For 10 crystals that contain nitrogen, the minimum optical phonon frequency, mean nearest-neighbour distance and maximum zone-centre phonon frequency without LO shift were computed at the GFN1-xTB level with tblite. The values are given in the table.

| crystal | structure | min. optical phonon at Γ (cm⁻¹) | mean nearest-neighbour distance (Å) | max. phonon at Γ, no LO shift (cm⁻¹) |
|---|---|---|---|---|
| Ti2CN | P4/mmm | 225.79 | 2.12 | 503.18 |
| Ti2N | I4_1/amd | 197.70 | 2.08 | 326.15 |
| Ti3MoN4 | Pmmm | -70.47 | 2.05 | 401.95 |
| Ga3SbN4 | P-43m | 83.85 | 2.04 | 584.28 |
| V2CN | P4/mmm | 158.40 | 2.04 | 489.35 |
| V4CN3 | Pmmm | 75.31 | 2.03 | 512.46 |
| Ga3SbN4 | Cm | 46.77 | 2.00 | 599.76 |
| AlB5P3N3 | C2 | -136.70 | 1.61 | 1279.14 |
| B6PN5 | P-6m2 | -875.14 | 1.56 | 2026.62 |
| B3SbN4 | Imm2 | -130.55 | 1.46 | 1601.01 |

The highest maximum zone-centre phonon frequency without LO shift in the table was found for B6PN5, at 2026.62 cm⁻¹, and the lowest for Ti2N, at 326.15 cm⁻¹. In general, a higher maximum zone-centre phonon frequency without LO shift went together with a smaller mean nearest-neighbour distance, although not in every case. One deviation concerned Ti2CN and Ti3MoN4. Although Ti2CN had the higher maximum zone-centre phonon frequency without LO shift, with 503.18 cm⁻¹ against 401.95 cm⁻¹, its mean nearest-neighbour distance (2.12 Å) was larger than that of Ti3MoN4 (2.05 Å). Where a negative frequency appeared in the table, it represented an imaginary mode, and the corresponding structure was therefore taken as not stable in this form.